**Crystals of space group Cm: computed density and volume per atom**

Calculations with GFN1-xTB, carried out in tblite 0.8.0, give the density and volume per atom of the 8 crystals of space group Cm listed below. The mean atomic mass follows from the chemical formula alone and is not a result of the calculations.

```
crystal	density (g/cm³)	mean atomic mass (u)	volume per atom (Å³)
W4Se5S3	9.373	102	18.11
AlGa2In3As3P3	4.758	69	24.10
AlGa7As7P	4.728	67	23.50
WMo2S6	6.049	63	17.33
Si5Ge3Sn2	4.087	60	24.20
Al6SbAs3P2	3.592	48	21.97
Al12SbAs2P9	2.789	36	21.68
AlB5AsN5	2.663	19	11.74
```

A tendency can be seen for the mean atomic mass to be higher in crystals whose density is higher. WMo2S6 and AlGa2In3As3P3 run against this tendency: the density of WMo2S6 is higher (6.049 g/cm³ against 4.758 g/cm³), yet its mean atomic mass is lower (63 u against 69 u). Since density is mean atomic mass divided by volume per atom, heavier atoms can be offset by a larger volume. This is what happens for AlGa2In3As3P3, whose volume per atom is 24.10 Å³ against 17.33 Å³ for WMo2S6, which makes AlGa2In3As3P3 the less dense crystal. The 5 crystals that contain aluminium have a mean density of 3.706 g/cm³, the others one of 6.503 g/cm³. W4Se5S3 has the highest density in the table, 9.373 g/cm³, and AlB5AsN5 the lowest density, 2.663 g/cm³.